### Films with (100) faces that contain arsenic, calculated ionisation energy, electron affinity and band gap

The table lists 8 films with (100) faces that contain arsenic with their ionisation energy, electron affinity and band gap, calculated with LAK in VASP 6.6.1. Prior to these calculations, all structures had been relaxed with PBEsol.

| crystal | crystal structure | film | ionisation energy (eV) | electron affinity (eV) | band gap (eV) |
|---|---|---|---|---|---|
| Al5Sb3As2(100) | I-4m2 | 8.5 Å | 5.10 | 4.000 | 1.1 |
| NaMgAs(100) | P4/nmm | 10.9 Å | 4.39 | 3.068 | 1.3 |
| Al3BiAs2(100) | I-4m2 | 4.2 Å | 4.72 | 3.380 | 1.3 |
| In3Sb2As(100) | I-4m2 | 4.5 Å | 4.90 | 3.731 | 1.2 |
| GaInAs2(100) | Pmn2_1 | 6.2 Å | 5.22 | 4.470 | 0.8 |
| AlGa2SbAs2(100) | Imm2 | 8.3 Å | 5.01 | 3.883 | 1.1 |
| AlGa2Sb2As(100) | Imm2 | 8.5 Å | 4.85 | 3.953 | 0.9 |
| Al6SbAs2P3(100) | C2 | 6.0 Å | 5.46 | 5.045 | 0.4 |

- A larger electron affinity tends to go with a higher ionisation energy, though not in every case.
- AlGa2Sb2As(100) and In3Sb2As(100) run against this. AlGa2Sb2As(100) has the larger electron affinity (3.953 eV against 3.731 eV), but its ionisation energy, 4.85 eV, is lower than the 4.90 eV of In3Sb2As(100).
- The 5 crystals that contain antimony have a mean ionisation energy of 5.06 eV, the others one of 4.78 eV.
- The ionisation energy of Al6SbAs2P3(100), 5.46 eV, is the highest ionisation energy in the table. At the other end stands NaMgAs(100) with 4.39 eV.